### Calculated formation energy, maximum zone-centre phonon frequency without LO shift and density for crystals of space group P4mm

The table covers 15 crystals of space group P4mm. Its columns give the formation energy, maximum zone-centre phonon frequency without LO shift and density, computed with MACE-MPA-0 in MACE. One column is different: the mean atomic mass is taken from the formula, not from the calculations.

| crystal | formation energy (eV/atom) | max. phonon at Γ, no LO shift (cm⁻¹) | density (g/cm³) | mean atomic mass (u) |
|---|---|---|---|---|
| TiAlCoPt | -0.731 | 344.4 | 9.83 | 82 |
| TaAlCoCu | -0.266 | 313.2 | 10.23 | 83 |
| SrTaRu2Si2 | -0.292 | 330.7 | 7.37 | 88 |
| BaZr2PbO6 | -2.963 | 723.5 | 6.77 | 62 |
| LiLaCu4Ge4 | -0.283 | 219.8 | 6.45 | 69 |
| NaTi2AsC | -0.394 | 473.6 | 3.43 | 41 |
| Co2Ni2Pt3Ru | -0.030 | 223.6 | 14.51 | 115 |
| Zr2HfTiN4 | -1.737 | 542.8 | 8.36 | 58 |
| Ba2ZrTiO6 | -3.285 | 717.8 | 5.92 | 51 |
| TaCo3Ru3Mo | -0.064 | 215.5 | 11.75 | 95 |
| FeNi4Cu2Pt | -0.036 | 252.9 | 10.58 | 77 |
| CoPd2RuSi8 | -0.284 | 349.9 | 5.46 | 50 |
| SrTiO3 | -3.297 | 548.2 | 4.94 | 37 |
| Ta3SbS10 | -0.309 | 486.8 | 3.02 | 70 |
| PtRuSiGe | -0.321 | 299.2 | 11.35 | 99 |

Co2Ni2Pt3Ru has the highest density in the table, at 14.51 g/cm³. Ta3SbS10 has the lowest density, at 3.02 g/cm³. Here mean atomic mass and density mostly rise together. A higher mean atomic mass usually comes with a higher density.

Compare Ta3SbS10 and Ba2ZrTiO6. Ta3SbS10 has the higher mean atomic mass, 70 u against 51 u. But its density, 3.02 g/cm³, is lower than the 5.92 g/cm³ of Ba2ZrTiO6. Ta3SbS10 is the less dense crystal, though its atoms are heavier. That comes down to volume. Each atom occupies 38.7 Å³ in Ta3SbS10 and 14.3 Å³ in Ba2ZrTiO6. Mass divided by volume per atom gives the density. 4 crystals in the table contain platinum. Their mean density is 11.57 g/cm³. The rest average 6.70 g/cm³.